### Calculated density and mean nearest-neighbour distance of crystals of three elements

Listed below are 16 crystals of three elements with their density and mean nearest-neighbour distance. All values were calculated with SevenNet-l3i5 in SevenNet 0.13.0.

```
crystal            density (g/cm³)  mean nearest-neighbour distance (Å)
AlGa2P3 (Imm2)                 3.4                               2.3745
Sr2MgN2 (I4/mmm)               3.7                               2.2488
Zr2TiAl (R-3m)                 5.4                               2.9576
Co3Cu3Sn2 (Amm2)               9.3                               2.5723
FeCo2Ge (Heusler)              8.7                               2.4833
TiGeO4 (I-4)                   2.3                               1.7673
Ta3NbC4 (I4/mmm)              12.6                               2.2380
Zn3Al2S6 (R3)                  3.1                               2.2809
CdSeO4 (Cmcm)                  4.6                               1.7751
GaIn4As5 (R3m)                 5.3                               2.6233
NiRh2O4 (spinel)               6.8                               2.0337
Hf3Ti5N8 (Pmmm)                8.8                               2.1619
WMoN2 (P-6)                   11.7                               2.0151
BaTiSe3 (Amm2)                 5.3                               2.6678
Mg5Zn2Se7 (Immm)               4.7                               2.7207
Sr4V3O10 (I4/mmm)              5.1                               2.1020
```

Within this table, the mean nearest-neighbour distance gives no clear indication of the density. The largest mean nearest-neighbour distance in the table is found for Zr2TiAl (2.9576 Å), and the smallest for TiGeO4 (1.7673 Å). The mean nearest-neighbour distance is almost equal for Sr2MgN2 (2.2488 Å) and Ta3NbC4 (2.2380 Å), whereas the density differs clearly, at 3.7 g/cm³ against 12.6 g/cm³.